Each row of the table is one of 11 crystals of space group P3m1 that contain chlorine, and the columns give the minimum optical phonon frequency, maximum zone-centre phonon frequency without LO shift and lattice parameter a. All values come from calculations with PBE+D3(BJ), run in VASP.

```
crystal   min. optical phonon at Γ (cm⁻¹)  max. phonon at Γ, no LO shift (cm⁻¹)  a (Å)
Be2BiCl                              -221                                 418.9  4.218
Zn2BrCl3                               19                                 266.8  3.606
Cd2BrCl3                               24                                 229.3  3.894
Mg2BrCl3                               26                                 381.1  3.668
TaPbPCl                                28                                 442.4  3.310
MgZnAsCl                               39                                 305.9  4.144
CuSbPCl                                40                                 320.7  3.723
ZnHgNCl                                44                                 562.2  3.810
Zn2PCl                                 49                                 354.3  3.956
CuAsPCl                                50                                 361.6  3.559
ZnCdNCl                                58                                 594.7  3.741
```

There is no clear connection between the lattice parameter a and the minimum optical phonon frequency among these crystals. The mean lattice parameter a is 3.637 Å for the 4 crystals that contain phosphorus and 3.869 Å for all the others. Where a phonon frequency is listed with a minus sign, the frequency is imaginary. A structure with such a mode is not stable in the form shown here. The calculations say nothing about whether all of these crystals can be made, and a few of them exist only on paper.